## Computed distance to the site's neighbours and change in volume per atom of point defects in crystals that contain sulfur

This data set lists the distance to the site's neighbours and change in volume per atom of 9 point defects in crystals that contain sulfur, all calculated with PBE+D3(BJ) in VASP 6.6.1.

| crystal | crystal structure | defect | mean distance to neighbours (Å) | change in volume (%) |
|---|---|---|---|---|
| Ga4In2Se3S3 | Cm | 25% Si | 2.36 | -0.3 |
| ZrSnS4 | P-3m1 | 25% Nb | 2.52 | -2.0 |
| Sn5Se6S4 | P-3m1 | 25% P | 2.54 | -1.2 |
| GeSeS | P3m1 | Ta-doped, cell of 27 atoms | 2.52 | 2.6 |
| Hf2TiSe3S3 | P3m1 | 8.33% As | 2.53 | 0.0 |
| SiSnS4 | P-4m2 | Br-doped, cell of 24 atoms | 2.43 | 2.6 |
| In4Te2SeS | P3m1 | As-doped, cell of 32 atoms | 2.64 | -1.1 |
| ZrSnTe2S2 | P3m1 | La-doped, cell of 24 atoms | 2.73 | 0.7 |
| WMoS4 | P-6m2 | 25% V | 2.34 | -1.1 |

There is no clear connection between the distance to the site's neighbours and the change in volume per atom among these crystals. With a distance to the site's neighbours of 2.52 Å for ZrSnS4 with 25% Nb and 2.53 Å for Hf2TiSe3S3 with 8.33% As, the two are close in this respect. Their change in volume per atom, however, differs clearly, at -2.0 % against 0.0 %. The largest distance to the site's neighbours in the table belongs to La-doped ZrSnTe2S2, at 2.73 Å. The smallest belongs to WMoS4 with 25% V, at 2.34 Å.